Crystals of space group P-6m2: elastic constant C33, Young's modulus, volume per atom and formation energy

Using CP2K with PBE, the elastic constant C33, Young's modulus, volume per atom and formation energy were calculated for 13 crystals of space group P-6m2. The table shows the results.

```
crystal,C33 (GPa),Young's modulus (GPa),volume per atom (Å³),formation energy (eV/atom)
Tl3I2Br,28.74,13.87,43.310,-0.855
Tl3BrCl2,32.44,14.32,36.159,-1.019
KSn2AsBr2,55.63,31.99,32.501,-0.780
Ge3Pb,92.13,62.42,28.610,0.176
Al4AsPS3,100.63,43.42,19.733,-0.482
Y4As2Se3,111.45,57.06,27.976,-1.457
Al4P2S3,114.82,58.82,19.085,-0.506
Ge3Sn,115.55,83.78,27.139,0.060
LaScIn2O6,172.96,74.94,15.308,-2.208
CaZnO2,185.45,91.49,14.392,-2.003
BaCaO2,216.47,74.29,17.958,-2.539
LaScO3,337.11,87.98,18.975,-3.144
PtRu5,555.66,399.00,14.121,0.006
```

A higher Young's modulus mostly goes with a higher elastic constant C33 in this table. Against this tendency, Ge3Pb has a higher Young's modulus than Y4As2Se3 (62.42 GPa against 57.06 GPa) and still a lower elastic constant C33 (92.13 GPa against 111.45 GPa). Likewise, Ge3Sn does not fit the pattern when set beside BaCaO2. Its Young's modulus is higher (83.78 GPa against 74.29 GPa), yet the elastic constant C33 of Ge3Sn is lower than that of BaCaO2, 115.55 GPa against 216.47 GPa. For the Young's modulus, the extremes are PtRu5 at 399.00 GPa and Tl3I2Br at 13.87 GPa.